### Computed values of density, volume per atom and band gap for crystals that contain magnesium

Calculations with PBEsol+D3, run in SIESTA 5.4.2, provide the density, volume per atom and band gap of the 10 crystals that contain magnesium listed below. The column for mean atomic mass follows from the formula of each crystal and does not depend on the calculations.

\begin{tabular}{lrrrr}
\hline
crystal & density (g/cm³) & volume per atom (Å³) & mean atomic mass (u) & band gap (eV) \\
\hline
MgCdTe2 (R3m) & 4.87 & 33.38 & 98 & 1.5 \\
MgTe (wurtzite) & 3.83 & 32.92 & 76 & 2.6 \\
MgCdSe2 (R3m) & 4.54 & 26.94 & 74 & 1.4 \\
MgCdSe2 (I-42d) & 4.54 & 26.93 & 74 & 1.7 \\
Mg4Se3O (Pm-3m) & 4.04 & 18.00 & 44 & 1.5 \\
Li2MgZnAs2 (P-4m2) & 3.90 & 17.98 & 42 & 1.2 \\
Mg3CdO4 (Amm2) & 3.81 & 13.58 & 31 & 1.7 \\
Mg3Zn5O8 (Pm) & 4.66 & 11.76 & 33 & 1.7 \\
NaMgF3 (Cmcm) & 3.14 & 11.03 & 21 & 6.7 \\
MgO (rock salt) & 3.58 & 9.34 & 20 & 4.6 \\
\hline
\end{tabular}

The extremes of the volume per atom in this set are MgCdTe2, at 33.38 Å³, and MgO, at 9.34 Å³, the former being the largest and the latter the smallest. A higher mean atomic mass is usually accompanied by a larger volume per atom in this table. Not every crystal fits. Mg3Zn5O8 has a higher mean atomic mass than Mg3CdO4 (33 u against 31 u), but a smaller volume per atom (11.76 Å³ against 13.58 Å³). Averaged over the 4 crystals that contain oxygen, the volume per atom is 13.17 Å³. For the remaining crystals the average is 24.86 Å³.